Crystals of space group I4_1/amd, calculated maximum atomic spin moments

Values of maximum atomic spin moments for 9 crystals of space group I4_1/amd follow. They were calculated with PBE in FLEUR. The structures used here were relaxed with PBEsol in advance. Unlike the other columns, the mean atomic mass is taken from the formula.

```
crystal  mean atomic mass (u)  max. spin moment of an atom (μB)
TiAg                    77.87                              1.12
PrO2                    57.64                              1.13
NaMo2O4                 39.84                              1.17
V2ZnO4                  33.04                              1.45
FeCo                    57.39                              2.49
ZnCr2O4                 33.34                              2.52
FeNi                    57.27                              2.60
FePt                   125.46                              2.87
LiGdO2                  49.05                              6.89
```

The maximum atomic spin moment does not follow the mean atomic mass in any clear way here. At 6.89 μB, the maximum atomic spin moment of LiGdO2 is the largest maximum atomic spin moment in the table. At 1.12 μB, that of TiAg is the smallest maximum atomic spin moment.